Listed below are the electron mean free path at 300 K and c-axis Drude plasma energy of 16 crystals of three elements, as obtained from calculations at the r2SCAN level with the unnamed code. The mean atomic mass is determined by the formula of each crystal and is therefore independent of the calculations.

```json
[
  {"crystal": "TaWC (P3m1)", "mean atomic mass (u)": 125.6, "electron mean free path at 300 K (nm)": 9.6, "c-axis Drude plasma energy (eV)": 6.2},
  {"crystal": "BaMgIn3 (I-4m2)", "mean atomic mass (u)": 101.2, "electron mean free path at 300 K (nm)": 9.4, "c-axis Drude plasma energy (eV)": 2.9},
  {"crystal": "SrGa3Pt (I4mm)", "mean atomic mass (u)": 98.4, "electron mean free path at 300 K (nm)": 7.6, "c-axis Drude plasma energy (eV)": 4.9},
  {"crystal": "Hf2Al3Pd (R-3m)", "mean atomic mass (u)": 90.7, "electron mean free path at 300 K (nm)": 5.8, "c-axis Drude plasma energy (eV)": 4.2},
  {"crystal": "TaCo2Cu (P4/mmm)", "mean atomic mass (u)": 90.6, "electron mean free path at 300 K (nm)": 37.9, "c-axis Drude plasma energy (eV)": 2.7},
  {"crystal": "HfRu2Si2 (I4/mmm)", "mean atomic mass (u)": 87.4, "electron mean free path at 300 K (nm)": 6.7, "c-axis Drude plasma energy (eV)": 6.3},
  {"crystal": "BaAlGa (P-6m2)", "mean atomic mass (u)": 78.0, "electron mean free path at 300 K (nm)": 4.4, "c-axis Drude plasma energy (eV)": 1.6},
  {"crystal": "Ga2Cu3Ag (P3m1)", "mean atomic mass (u)": 73.0, "electron mean free path at 300 K (nm)": 10.8, "c-axis Drude plasma energy (eV)": 7.9},
  {"crystal": "Nb3AlCu2 (P4/mmm)", "mean atomic mass (u)": 72.1, "electron mean free path at 300 K (nm)": 6.2, "c-axis Drude plasma energy (eV)": 2.2},
  {"crystal": "TiTaC2 (R-3m)", "mean atomic mass (u)": 63.2, "electron mean free path at 300 K (nm)": 6.3, "c-axis Drude plasma energy (eV)": 6.4},
  {"crystal": "Zr2CN (P4/mmm)", "mean atomic mass (u)": 52.1, "electron mean free path at 300 K (nm)": 8.5, "c-axis Drude plasma energy (eV)": 6.4},
  {"crystal": "Al2SbP (R-3m)", "mean atomic mass (u)": 51.7, "electron mean free path at 300 K (nm)": 7.0, "c-axis Drude plasma energy (eV)": 5.8},
  {"crystal": "Al3Co2Ru (P4/mmm)", "mean atomic mass (u)": 50.0, "electron mean free path at 300 K (nm)": 32.2, "c-axis Drude plasma energy (eV)": 3.9},
  {"crystal": "BaMgAl3 (I-4m2)", "mean atomic mass (u)": 48.5, "electron mean free path at 300 K (nm)": 10.5, "c-axis Drude plasma energy (eV)": 2.8},
  {"crystal": "NbVN2 (P3m1)", "mean atomic mass (u)": 43.0, "electron mean free path at 300 K (nm)": 2.3, "c-axis Drude plasma energy (eV)": 3.3},
  {"crystal": "TiVC2 (R-3m)", "mean atomic mass (u)": 30.7, "electron mean free path at 300 K (nm)": 4.0, "c-axis Drude plasma energy (eV)": 5.0}
]
```

Among the crystals in the table, Ga2Cu3Ag has the highest c-axis Drude plasma energy, at 7.9 eV, and BaAlGa has the lowest c-axis Drude plasma energy, at 1.6 eV. The data do not indicate a systematic dependence of the c-axis Drude plasma energy on the electron mean free path at 300 K. Crystals that contain barium, 3 in number, show a mean c-axis Drude plasma energy of 2.4 eV, while the others show 5.0 eV. For Nb3AlCu2 the electron mean free path at 300 K is 6.2 nm, for TiTaC2 it is 6.3 nm, practically the same. Their c-axis Drude plasma energy, however, is 2.2 eV and 6.4 eV respectively.